### Densities of states near the Fermi level for crystals that contain nitrogen

Using r2SCAN as implemented in Quantum ESPRESSO 7.5, the densities of states near the Fermi level were calculated for 7 crystals that contain nitrogen. The results are shown below. These calculations start from structures that had already been relaxed with PBEsol. The mean atomic mass is taken from the formula, not computed in the calculations.

| crystal | mean atomic mass (u) | DOS within 0.2 eV of the Fermi level (states/eV per atom) |
|---|---|---|
| WN (zinc blende) | 98.92 | 0.93 |
| NiN (zinc blende) | 36.35 | 0.85 |
| MoN (wurtzite) | 54.98 | 0.60 |
| HfTiVN3 (P3m1) | 53.22 | 0.47 |
| Al3NiN (Pm-3m) | 30.73 | 0.24 |
| Nb2WCN2 (P3m1) | 68.28 | 0.16 |
| Hg3NF3 (Pm-3m) | 96.11 | 0.09 |

Comparing the mean atomic mass and the density of states near the Fermi level column, we find no clear trend between them. Looking down the density of states near the Fermi level column, the largest value belongs to WN (0.93 states/eV per atom) and the smallest to Hg3NF3 (0.09 states/eV per atom).